Here are the lattice parameter a and density of 11 crystals of the CdI2 type, as obtained from CHGNet 0.3.0+D3(BJ) calculations with the chgnet package. The mean atomic mass is given by the composition, so it does not come out of the calculations.

```
crystal,a (Å),density (g/cm³),mean atomic mass (u)
PtS2,3.586,8.299,86.4
HfSe2,3.684,7.798,112.1
SnSe2,3.830,6.230,92.2
HfS2,3.590,6.147,80.9
SnO2,3.215,6.136,50.2
ZrSe2,3.734,5.488,83.1
MgI2,4.148,4.643,92.7
SnS2,3.678,4.493,60.9
ZrS2,3.629,3.778,51.8
BeCl2,3.294,2.558,26.6
MgCl2,3.650,2.367,31.7
```

The lattice parameter a ranges from 3.215 Å for SnO2 up to 4.148 Å for MgI2. There is a tendency for the mean atomic mass to be higher where the lattice parameter a is larger. Compare SnS2 with PtS2: at 3.678 Å against 3.586 Å, the lattice parameter a of SnS2 is larger, while its mean atomic mass of 60.9 u is lower than the 86.4 u of PtS2. The trend also fails for SnSe2 and HfSe2. For SnSe2 the lattice parameter a is 3.830 Å, against 3.684 Å for HfSe2, so its lattice parameter a is larger. Its mean atomic mass, however, is lower: 92.2 u compared with 112.1 u.